Computed band gaps across crystals that contain scandium

The table lists the band gaps of 15 crystals that contain scandium, calculated with WC in FLEUR MaX-R8.1. The crystal structures had been relaxed beforehand with a different method, PBE. The mean atomic mass follows from the formula alone and does not come from the calculations.

| crystal | structure | mean atomic mass (u) | band gap (eV) |
|---|---|---|---|
| Sc3HfN4 | Pm-3m | 46 | 0.000 |
| ScCu2IN2 | I-4m2 | 54 | 0.000 |
| YSc2N3 | P-3m1 | 37 | 0.000 |
| ScH2Cl | P6/mmm | 21 | 0.000 |
| Sc5GaN6 | C2/m | 32 | 0.233 |
| Sc3InN4 | P4/mmm | 38 | 0.300 |
| Sc3AlGaN5 | Imm2 | 30 | 0.810 |
| YSc4Al4InN10 | P-1 | 32 | 0.956 |
| Sc2InN3 | Immm | 41 | 1.093 |
| YSc2Al2InN6 | C2 | 36 | 1.456 |
| ScAl2Ga2N5 | P1 | 31 | 1.848 |
| ScAl2Ga2N5 | P-1 | 31 | 2.083 |
| Sr2ScTaO6 | C2/m | 50 | 3.330 |
| NaScO2 | I4_1/amd | 25 | 3.452 |
| LuScAl2O6 | Pmma | 37 | 3.693 |

In this table, the mean atomic mass and the band gap show no clear relation.

As is usual for WC, the calculated band gaps tend to be smaller than measured ones.